Volume per atom and density of states near the Fermi level of crystals that contain phosphorus

For 13 crystals that contain phosphorus, the volume per atom and density of states near the Fermi level were calculated at the PBE level using GPAW. The results are collected in the following table. The mean atomic mass column is derived from the formula of each crystal, not calculated.

| crystal | structure | mean atomic mass (u) | volume per atom (Å³) | DOS within 0.2 eV of the Fermi level (states/eV per atom) |
|---|---|---|---|---|
| Al2BiP | R3m | 73 | 26.47 | 0.0 |
| AlInSbP | P3m1 | 74 | 27.81 | 0.1 |
| Ga2PN | R3m | 46 | 16.51 | 0.1 |
| Ga2PN | P3m1 | 46 | 16.48 | 0.1 |
| BaCuP | P6_3/mmc | 77 | 23.85 | 0.2 |
| CaHfPN | R3m | 66 | 16.73 | 0.2 |
| ScAl2P3 | P-6m2 | 32 | 17.15 | 0.2 |
| TaP | NiAs type | 106 | 15.87 | 0.4 |
| ZnInNiP | P3m1 | 67 | 17.47 | 0.4 |
| HgPSe2 | R-3m | 97 | 22.31 | 0.5 |
| Ti2PN | P4/mmm | 35 | 12.73 | 0.6 |
| Ta3NbP4 | Pmmm | 95 | 16.28 | 0.7 |
| KSbP2 | Fd-3m | 56 | 47.19 | 1.0 |

Within this set, the density of states near the Fermi level does not follow the volume per atom in any clear way. Averaged over the 3 crystals that contain aluminium, the density of states near the Fermi level is 0.1 states/eV per atom, compared with 0.4 states/eV per atom for the remaining crystals.